Calculated values of effective electron mass, band gap and effective hole mass for 6 crystals that contain chlorine are collected in the table. The calculations used PBEsol+D3(BJ) in GPAW. All structures come from an earlier relaxation with PBE, a different method. Only the formula is needed for the mean atomic mass, so this column is not a calculated result.

```
crystal     structure  mean atomic mass (u)  electron mass (mₑ)  band gap (eV)  hole mass (mₑ)
Ag2ICl           R-3m                  94.5                 0.2          0.470             0.4
CsPbCl2F         Cmmm                  86.0                 0.3          2.233             0.3
Cs2Pb2Cl5F       Amm2                  87.6                 0.3          2.341             0.3
Na4BrCl3       I4/mmm                  34.8                 0.4          4.521             1.8
SrMgCl4        Cmc2_1                  42.3                 0.4          4.648             2.8
KBe2BCl2O3        R32                  20.8                 0.5          5.524             2.1
```

On the whole, the crystals with a larger effective hole mass are also those with a larger band gap, with some exceptions. Ag2ICl runs against this: its effective hole mass is larger than that of Cs2Pb2Cl5F (0.4 mₑ against 0.3 mₑ), yet its band gap, 0.470 eV, is smaller than the 2.341 eV of Cs2Pb2Cl5F.